# Crystals with the Heusler structure: volume per atom, minimum optical phonon frequency and density of states near the Fermi level

The volume per atom, minimum optical phonon frequency and density of states near the Fermi level listed here for 17 crystals with the Heusler structure are calculated values (r2SCAN, GPAW). Unlike the other columns, the mean atomic mass is fixed by the formula alone.

| crystal | volume per atom (Å³) | mean atomic mass (u) | min. optical phonon at Γ (cm⁻¹) | DOS within 0.2 eV of the Fermi level (states/eV per atom) |
|---|---|---|---|---|
| LiAg2Sb | 19.070 | 86.1 | 78 | 0.09 |
| LiIn2Pd | 17.604 | 85.8 | 119 | 0.25 |
| LiIn2Pt | 17.520 | 107.9 | 110 | 0.23 |
| LiMg2Pt | 16.344 | 62.7 | 159 | 0.35 |
| LiPd2Sn | 15.681 | 84.6 | 111 | 0.38 |
| Li2CdPd | 14.999 | 58.2 | 89 | 0.31 |
| TiCo2Bi | 14.440 | 93.7 | -96 | 1.31 |
| LiGa2Pd | 14.251 | 63.2 | 143 | 0.21 |
| LiPd2As | 14.233 | 73.7 | 96 | 0.49 |
| LiAl2Pd | 13.996 | 41.8 | 200 | 0.21 |
| LiAl2Pt | 13.911 | 64.0 | 195 | 0.23 |
| TiCo2Sn | 13.905 | 71.1 | 212 | 0.21 |
| LiAl2Rh | 13.570 | 41.0 | 212 | 0.35 |
| MnAlCu2 | 13.007 | 52.3 | 151 | 0.31 |
| LiAl2Ni | 12.496 | 29.9 | 225 | 0.24 |
| VAlCo2 | 11.785 | 48.9 | 240 | 0.31 |
| ZnCo2Ge | 11.500 | 64.0 | 202 | 0.50 |

The highest minimum optical phonon frequency belongs to VAlCo2, at 240 cm⁻¹, and the lowest minimum optical phonon frequency to TiCo2Bi, at -96 cm⁻¹. A higher minimum optical phonon frequency generally goes with a smaller volume per atom here, though not in every case. The tendency fails for LiIn2Pd compared with TiCo2Bi. Its minimum optical phonon frequency is higher (119 cm⁻¹ against -96 cm⁻¹), but its volume per atom is larger (17.604 Å³ against 14.440 Å³). LiMg2Pt is another exception: its minimum optical phonon frequency is higher than that of LiPd2As (159 cm⁻¹ against 96 cm⁻¹), yet its volume per atom, 16.344 Å³, is larger than the 14.233 Å³ of LiPd2As. Mean minimum optical phonon frequency: 204 cm⁻¹ for the 6 crystals that contain aluminium, 111 cm⁻¹ for the remaining ones. In the series LiAl2Ni 225 cm⁻¹, LiAl2Pd 200 cm⁻¹, LiAl2Pt 195 cm⁻¹, where one element moves down its group, the minimum optical phonon frequency falls at each step. Where a frequency in the table is negative, it is imaginary, and the structure is not stable in this arrangement.